For this entry we calculated the minimum direct gaps of 8 crystals that contain sulfur, using PBE as implemented in FLEUR. The crystal structures were relaxed beforehand with PBEsol, not with the method used for these values. Keep in mind that the mean atomic mass is fixed by the formula and is not an output of the calculations.

| crystal | minimum direct gap (eV) | mean atomic mass (u) |
|---|---|---|
| MgS (zinc blende) | 3.494 | 28.18 |
| SrLi2SnS4 (I-42m) | 2.504 | 43.56 |
| RuSbS (P2_1/c) | 1.103 | 84.96 |
| MgCd3Se2S2 (P3m1) | 1.074 | 72.95 |
| NaNbSO2 (P4/mmm) | 0.984 | 35.99 |
| NaBiS2 (I4_1/amd) | 0.968 | 74.02 |
| Ag4SO (P-43m) | 0.859 | 79.92 |
| Zn2HgSe2S (I-4m2) | 0.476 | 86.89 |

Of all the entries, MgS has the largest minimum direct gap, at 3.494 eV, and Zn2HgSe2S has the smallest, at 0.476 eV. There is a rough trend in the table: a higher mean atomic mass mostly comes with a smaller minimum direct gap. For RuSbS and NaNbSO2 the rule breaks down. The mean atomic mass is 84.96 u for RuSbS and 35.99 u for NaNbSO2, while the minimum direct gap is 1.103 eV for RuSbS and 0.984 eV for NaNbSO2, so the minimum direct gap of RuSbS is larger.